# Computed values of maximum zone-centre phonon frequency without LO shift, formation energy and shear modulus across crystals that contain hafnium

For 16 crystals that contain hafnium, the maximum zone-centre phonon frequency without LO shift, formation energy and shear modulus were calculated with MACE-MPA-0 using MACE. The results are collected in the following table.

| crystal | max. phonon at Γ, no LO shift (cm⁻¹) | formation energy (eV/atom) | shear modulus (GPa) |
|---|---|---|---|
| Y2HfSiO7 (Cm) | 902.71 | -3.5016 | 36.3 |
| Zr2HfSiO8 (Pmmm) | 856.27 | -3.1877 | 64.5 |
| HfTi2NbO8 (Pmmm) | 739.71 | -3.1416 | 82.7 |
| MgHfB2O6 (R-3) | 1188.97 | -3.0148 | 77.6 |
| Mg4HfSnO8 (C2/m) | 644.41 | -2.7851 | 68.0 |
| HfNbGe2O8 (I-4) | 680.38 | -2.4816 | 88.8 |
| HfSiGe2O8 (Pm) | 831.17 | -2.4413 | 129.2 |
| HfTi2N3 (I4/mmm) | 561.14 | -1.7838 | 142.6 |
| ZrHfV2N4 (P4/mmm) | 534.16 | -1.3479 | 102.5 |
| Hf3Si3N8 (C2) | 855.60 | -1.2302 | 55.9 |
| Hf3MoN2 (Amm2) | 500.40 | -1.0661 | 65.3 |
| HfTa2C3 (I4/mmm) | 640.26 | -0.8051 | 231.0 |
| HfV3Se8 (P1) | 216.51 | -0.6411 | 23.5 |
| HfNbSiC (R3m) | 497.38 | -0.6200 | 65.8 |
| HfFeCoNi (Pmm2) | 205.17 | -0.1742 | 44.6 |
| Zr4Hf3In (Pmm2) | 126.75 | -0.0632 | 38.8 |

Crystals with a higher formation energy tend to have a lower maximum zone-centre phonon frequency without LO shift, although the relation is not strict. One departure from the trend concerns Hf3Si3N8 and Mg4HfSnO8. With a formation energy of -1.2302 eV/atom, Hf3Si3N8 lies above Mg4HfSnO8 at -2.7851 eV/atom, but its maximum zone-centre phonon frequency without LO shift, 855.60 cm⁻¹, is higher than that of Mg4HfSnO8, 644.41 cm⁻¹. Of the crystals in the table, Zr4Hf3In has the highest formation energy at -0.0632 eV/atom, and Y2HfSiO7 the lowest at -3.5016 eV/atom.

The calculations give no indication of whether each of these crystals can be produced. Some of them have so far been described only in theory.